# Calculated density and mean nearest-neighbour distance for crystals that contain phosphorus

For 8 crystals that contain phosphorus I computed the density and mean nearest-neighbour distance with PBEsol in GPAW, and the results are collected in the table below. The mean atomic mass column comes straight from the chemical formula rather than from the calculations.

\begin{tabular}{lrrrr}
\hline
crystal & structure & mean atomic mass (u) & density (g/cm³) & mean nearest-neighbour distance (Å) \\
\hline
Ba3PN & Pm-3m & 91.39 & 4.964 & 2.8949 \\
CaPbPBr & Pmm2 & 89.54 & 4.023 & 2.7247 \\
MgRuP2 & R3m & 46.83 & 3.846 & 2.3008 \\
Ga4SbAs2P & P-42m & 72.68 & 5.093 & 2.4540 \\
CuGeP2 & I-42d & 49.53 & 4.437 & 2.2658 \\
AlPO4 & P-42\_1m & 20.33 & 4.140 & 1.7265 \\
Sr2Pd4BiAsP2 & Amm2 & 94.68 & 7.910 & 2.6315 \\
Zn3BiP & Pmm2 & 87.22 & 6.748 & 2.5057 \\
\hline
\end{tabular}

There is a general tendency for the mean atomic mass to be higher where the mean nearest-neighbour distance is larger, with some exceptions. The trend breaks for Ba3PN relative to Sr2Pd4BiAsP2, where a larger mean nearest-neighbour distance (2.8949 Å rather than 2.6315 Å) comes with a mean atomic mass that is lower, namely 91.39 u rather than 94.68 u. Of all the entries, Ba3PN shows the largest mean nearest-neighbour distance (2.8949 Å) and AlPO4 the smallest (1.7265 Å).